Densities of states near the Fermi level for a set of crystals that contain tin

Listed below are 13 crystals that contain tin with their densities of states near the Fermi level. The values were calculated in VASP 6.6.1 at the r2SCAN+rVV10 level. All crystals were taken in structures that had already been relaxed with PBEsol. No calculation was needed for the mean atomic mass, which followed from the formula.

```
crystal,structure,DOS within 0.2 eV of the Fermi level (states/eV per atom),mean atomic mass (u)
Si3GeSn2,Imm2,0.04,65.72
CdSnP2,R3m,0.09,73.27
Si4Ge2SnC3,R3m,0.14,41.23
Cd2SnTeSe2,Imm2,0.18,104.85
Cd2Sn2C3,R3m,0.20,71.18
Cu2AgSn,F-43m,0.21,88.42
Ag2Sn2C3,R3m,0.23,69.88
Ag3Sn,Pmmn,0.24,110.58
CuAg2Sn,Pmm2,0.25,99.50
Li2Sn2C3,R3m,0.30,41.05
CoSn2,I4/mcm,0.44,98.78
CsKSnN2,P-4m2,0.62,63.75
ScNbSn4,I422,0.65,102.12
```

The mean atomic masses did not follow the densities of states near the Fermi level in any clear way. The highest density of states near the Fermi level in the table, 0.65 states/eV per atom, was found for ScNbSn4. The lowest, 0.04 states/eV per atom, was found for Si3GeSn2.